Notes on point defects in crystals that contain nitrogen: substitution energy, distance to the site's neighbours and change in volume per atom

We look at 10 point defects in crystals that contain nitrogen in this table. The substitution energy, distance to the site's neighbours and change in volume per atom were calculated with r2SCAN+D3(BJ), using the unnamed plane-wave code.

```
crystal       crystal structure                      defect  substitution energy (eV)  mean distance to neighbours (Å)  change in volume (%)
YSc2In2N5                   R3m  Ti-doped, cell of 40 atoms                       0.9                             2.22                 −1.95
Y3Al2GaIn2N8                 Cm  Ca-doped, cell of 32 atoms                       2.4                             2.37                 −0.32
AlGaPN                      R3m  Si-doped, cell of 28 atoms                       2.7                             2.31                  0.28
GaInN2                       Cm   C-doped, cell of 36 atoms                       3.3                             2.09                  0.58
ScAlGa4N6                    Cm   C-doped, cell of 36 atoms                       4.4                             2.03                  0.76
ScN                    P6_3/mmc   C-doped, cell of 32 atoms                       4.6                             2.21                  0.81
AgNO2                      Imm2   S-doped, cell of 32 atoms                      −1.8                             1.51                  1.27
CuCSN                       R3m  Se-doped, cell of 32 atoms                       0.7                             1.81                  1.78
MgSiN2                     P3m1   S-doped, cell of 36 atoms                       2.5                             2.30                  5.17
Ga6PN5                       Cm  Se-doped, cell of 24 atoms                       2.4                             2.40                  6.63
```

Of all crystals here, C-doped ScN has the highest substitution energy: 4.6 eV. S-doped AgNO2 has the lowest substitution energy: −1.8 eV. Sort the crystals by the substitution energy, and the distance to the site's neighbours shows no clear pattern. Among the crystals that contain gallium, 5 in all, the mean substitution energy is 3.0 eV. Among the others it is 1.4 eV. A note on the defects: they carry no charge, and their energies assume atoms are exchanged with the pure elements.